The table lists distance to the site's neighbours, change in volume per atom and maximum gap near the Fermi level for 8 point defects in crystals that contain antimony. All values were calculated with PBEsol in VASP.

| crystal | crystal structure | defect | mean distance to neighbours (Å) | change in volume (%) | max. gap near the Fermi level (eV) |
|---|---|---|---|---|---|
| CaLiSb | P4/nmm | Bi-doped, +1% biaxial strain in the (001) plane, cell of 24 atoms | 3.09 | 0.5 | 0.709 |
| Li3Sb | P6_3/mmc | 16.7% Hg | 2.91 | 2.1 | 0.418 |
| Al4SbAs2P | Pm | Te-doped, cell of 32 atoms | 2.71 | 0.1 | 0.997 |
| Al3GaBiSb3 | Pmm2 | Si-doped, cell of 32 atoms | 2.66 | 0.7 | 0.323 |
| Al2Ga2SbAs3 | P-4m2 | Se-doped, cell of 32 atoms | 2.56 | -0.7 | 0.535 |
| Al2SbAs | C222 | Si-doped, cell of 24 atoms | 2.54 | -0.5 | 0.565 |
| Al3Ga3Sb2P4 | Pmm2 | 8.33% Ge | 2.53 | 0.1 | 0.291 |
| Sr2GaSbO6 | P4/mbm | Si-doped, cell of 40 atoms | 1.85 | -0.7 | 0.556 |

Bi-doped CaLiSb has the largest distance to the site's neighbours in the table, 3.09 Å. Si-doped Sr2GaSbO6 has the smallest distance to the site's neighbours, 1.85 Å. The distance to the site's neighbours and the change in volume per atom tend to go together. A larger distance to the site's neighbours usually comes with a larger change in volume per atom.

This does not hold for Se-doped Al2Ga2SbAs3 and Al3Ga3Sb2P4 with 8.33% Ge. Se-doped Al2Ga2SbAs3 has the larger distance to the site's neighbours of the two, 2.56 Å against 2.53 Å. Its change in volume per atom of -0.7 % is smaller than the 0.1 % of Al3Ga3Sb2P4 with 8.33% Ge. The table can be split by whether the crystals contain gallium. The 4 that do have a mean distance to the site's neighbours of 2.40 Å. The others have a mean of 2.81 Å.